For a first look at crystals of space group R-3, the table shows the volume per atom and density of 8 of them, as calculated with PET-OMat-S in UPET. The mean atomic mass is worked out from the formula, not from the calculations.

```
crystal    mean atomic mass (u)  volume per atom (Å³)  density (g/cm³)
MnCoO3                     32.4                10.118            5.313
MgTiO3                     24.0                10.548            3.784
CaSnB2O6                   27.6                11.412            4.022
HfNiO3                     57.0                11.503            8.233
CaLa2FeO6                  47.0                13.407            5.818
TiTa6                     161.9                18.087           14.867
VInO3                      42.8                25.375            2.798
SbTe3H                    101.1                26.297            6.385
```

There is a tendency here: a higher density usually goes along with a higher mean atomic mass. The trend is not followed by CaSnB2O6 and VInO3. The density of CaSnB2O6 is higher (4.022 g/cm³, against 2.798 g/cm³ for VInO3), while the mean atomic mass of CaSnB2O6, at 27.6 u, is lower than the 42.8 u of VInO3. Why is VInO3 the less dense of the two, even though its atoms are heavier? Each atom takes up more room: 25.375 Å³ against 11.412 Å³ for CaSnB2O6. Density is the mean atomic mass divided by the volume per atom, so the extra room more than makes up for the extra mass.